### Crystals of space group C2/m: calculated band gaps

We consider 8 crystals of space group C2/m. Their band gaps were calculated at the LDA level with FLEUR and are listed in the table. The geometries were taken from a preceding relaxation with rev-vdW-DF2. The mean atomic mass in the table is not a result of the calculations but follows directly from the formula.

```
crystal   band gap (eV)  mean atomic mass (u)
MgGeO2              2.2                  32.2
MnBr2               1.2                  71.6
CdSn3O4             0.6                  66.6
Sn2H2Se             0.4                  63.7
PtSn3Se8            0.3                  98.6
CdSn3S4             0.2                  74.6
AlBP2               0.0                  24.9
CdSn3Se4            0.0                  98.1
```

The band gap falls steadily through the series CdSn3O4 0.6 eV, CdSn3S4 0.2 eV, CdSn3Se4 0.0 eV, in which one element moves down its group. Within this table, the band gap and the mean atomic mass show no clear relation. The 5 crystals that contain tin have a mean band gap of 0.3 eV, the others one of 1.1 eV. The band gaps obtained with LDA are, as a rule, smaller than measured band gaps.